Computed densities of states near the Fermi level for crystals that contain gallium

For 10 crystals that contain gallium, we calculated the densities of states near the Fermi level with PBE, using FLEUR, and the results are collected in the table below. The crystal structures used here had been relaxed beforehand with a different method, PBEsol. No calculation is needed for the mean atomic mass, which follows from the formula of each crystal.

```
crystal,structure,DOS within 0.2 eV of the Fermi level (states/eV per atom),mean atomic mass (u)
Ga2PN,R-3m,0.269,46.1
Mg2GaNi3,R-3m,0.464,49.1
AlGaW6,Pm-3,0.400,150.0
GaIn3P4,Pmmm,0.357,67.3
AlGaMo6,Pm-3,0.442,84.1
GaSb2As2P,Imm2,0.264,82.3
Ti2Ga,P6_3/mmc,1.167,55.2
GaInAu4,C2,0.289,162.1
TiGaSb,Fdd2,0.386,79.8
GaInNi4Sn2,Pmmm,0.330,82.1
```

The density of states near the Fermi level ranges from 0.264 states/eV per atom for GaSb2As2P up to 1.167 states/eV per atom for Ti2Ga. Across these crystals, knowing the mean atomic mass says little about the density of states near the Fermi level.